# Crystals that contain manganese: density of states near the Fermi level, degree of spin polarisation near the Fermi level and Fermi velocity

Below are LDA (VWN) values of density of states near the Fermi level, degree of spin polarisation near the Fermi level and Fermi velocity for 9 crystals that contain manganese, obtained with FLEUR MaX-R8.1. Structures were relaxed beforehand with PBE.

```
crystal	DOS within 0.2 eV of the Fermi level (states/eV per atom)	degree of spin polarisation (%)	mean Fermi velocity (×10⁵ m/s)
MnIr (P4/mmm)	1.08	13	4.56
Ti2MnFe (P4/mmm)	0.83	14	3.17
MnSe (rock salt)	0.60	17	5.07
MnAlAu2 (Heusler)	0.41	26	7.71
MnCoPdPt (Pmmm)	1.32	28	2.64
MnInNi2 (Heusler)	0.70	33	4.55
MnFe2Au (Pmm2)	1.05	36	2.40
MnNi2Au (Pmm2)	0.99	43	2.33
Mn2ZnCd (P4/mmm)	0.87	66	3.11
```

The degree of spin polarisation near the Fermi level is highest for Mn2ZnCd, at 66 %, and lowest for MnIr, at 13 %. A higher Fermi velocity tends to go with a lower degree of spin polarisation near the Fermi level. An exception is MnAlAu2: its Fermi velocity is higher than that of MnIr (7.71 ×10⁵ m/s against 4.56 ×10⁵ m/s), yet its degree of spin polarisation near the Fermi level is higher (26 % against 13 %). Likewise, the higher Fermi velocity of Mn2ZnCd relative to MnFe2Au (3.11 ×10⁵ m/s vs. 2.40 ×10⁵ m/s) coincides with a higher degree of spin polarisation near the Fermi level (66 % vs. 36 %). For Ti2MnFe and Mn2ZnCd, the Fermi velocities are close (3.17 ×10⁵ m/s, 3.11 ×10⁵ m/s), the degrees of spin polarisation near the Fermi level distinctly apart (14 %, 66 %).